### Table of elastic constant C44, shear modulus, elastic constant C12 and Fermi velocity for crystals that contain lithium

The table lists the elastic constant C44, shear modulus, elastic constant C12 and Fermi velocity of 6 crystals that contain lithium. All values were calculated with r2SCAN in the unnamed code.

```
crystal,structure,C44 (GPa),shear modulus (GPa),C12 (GPa),mean Fermi velocity (×10⁵ m/s)
LiPd2Si,Heusler,77.9,46.8,137.69,8.21
LiPd2Ge,Heusler,71.6,30.2,129.77,7.75
LiAl2Rh,Heusler,106.8,65.9,108.81,8.64
Li2CdPt,F-43m,36.1,14.0,71.48,8.14
LiCd3,Cu3Au type,21.9,14.9,40.00,12.33
CaLi,CsCl type,11.2,8.5,12.85,6.15
```

As a tendency, the elastic constant C44 is higher in crystals whose elastic constant C12 is higher. This does not hold for every pair. Compare LiPd2Si with LiAl2Rh. The elastic constant C12 is higher for LiPd2Si (137.69 GPa) than for LiAl2Rh (108.81 GPa). Still, the elastic constant C44 of LiPd2Si is lower, at 77.9 GPa against 106.8 GPa. Of all crystals in the table, LiPd2Si has the highest elastic constant C12, at 137.69 GPa. The lowest elastic constant C12 belongs to CaLi, at 12.85 GPa.